# Summary of density of states near the Fermi level and work function in films with (110) faces

For 12 films with (110) faces, we calculated the density of states near the Fermi level and work function with HSE06, using the unnamed plane-wave code, and collect the results here. Before these calculations, the crystal structures were relaxed with r2SCAN.

| crystal | crystal structure | film | DOS within 0.2 eV of the Fermi level (states/eV per atom) | work function (eV) |
|---|---|---|---|---|
| MgNbPt2(110) | P4/mmm | 4.0 Å | 0.567 | 4.328 |
| Ta8Au(110) | I4/mmm | 20.4 Å | 0.736 | 4.852 |
| Y4HfN5(110) | I4/m | 10.7 Å | 0.236 | 1.784 |
| Y4TaN5(110) | I4 | 5.3 Å | 0.410 | 2.438 |
| FeSi(110) | CsCl type | 5.8 Å | 0.314 | 4.802 |
| Ta2Ni3(110) | P4/nmm | 8.9 Å | 0.427 | 4.773 |
| Ti4Al5Ag(110) | P4/mmm | 6.0 Å | 0.777 | 4.176 |
| TiRu2Si(110) | Heusler | 14.7 Å | 0.198 | 4.247 |
| MnRhSb(110) | half-Heusler | 6.4 Å | 0.380 | 4.375 |
| Zr4AgAu(110) | P4/mmm | 9.2 Å | 1.045 | 3.820 |
| V2In(110) | I4/mmm | 11.2 Å | 0.533 | 4.528 |
| YPt2Ge2(110) | P4/nmm | 6.3 Å | 0.484 | 4.295 |

- Of all entries, Ta8Au(110) has the largest work function, at 4.852 eV, and Y4HfN5(110) the smallest, at 1.784 eV.
- Within this set, density of states near the Fermi level and work function appear unrelated.
- The 3 crystals that contain yttrium have a mean work function of 2.839 eV, the others 4.433 eV.